I've put the band gap and mean nearest-neighbour distance of 16 crystals that contain sulfur into the table below. The figures come from PBE calculations run in GPAW.

| crystal | structure | band gap (eV) | mean nearest-neighbour distance (Å) |
|---|---|---|---|
| Zr3Te2S | R32 | 0.00 | 2.8097 |
| Ca3MgS4 | Pm-3m | 1.91 | 2.8096 |
| GaIn2S3 | Immm | 0.00 | 2.7366 |
| SnSeS | R3m | 0.62 | 2.6504 |
| Hf2Si2SeS | P4mm | 0.00 | 2.6433 |
| Cd6Te2SeS3 | P3m1 | 0.00 | 2.6284 |
| Hg4SeS3 | Amm2 | 0.00 | 2.6130 |
| GeS | R3m | 0.49 | 2.5580 |
| Cd2BiAsS6 | P312 | 0.24 | 2.5228 |
| Ba2ZrHfS3O3 | Cmmm | 1.03 | 2.4503 |
| Zn2TeS | P6_3mc | 0.29 | 2.4408 |
| TiWMoSnS8 | P-1 | 0.00 | 2.4362 |
| Zn4TeS3 | P-43m | 1.24 | 2.4176 |
| CrAgS2 | R3m | 0.77 | 2.4128 |
| Zn3HgS4 | P-43m | 1.23 | 2.3950 |
| FeS | NiAs type | 0.00 | 2.3141 |

The mean nearest-neighbour distance is largest for Zr3Te2S, at 2.8097 Å, and smallest for FeS, at 2.3141 Å. Comparing mean nearest-neighbour distance with band gap across these crystals, I find no recognisable pattern.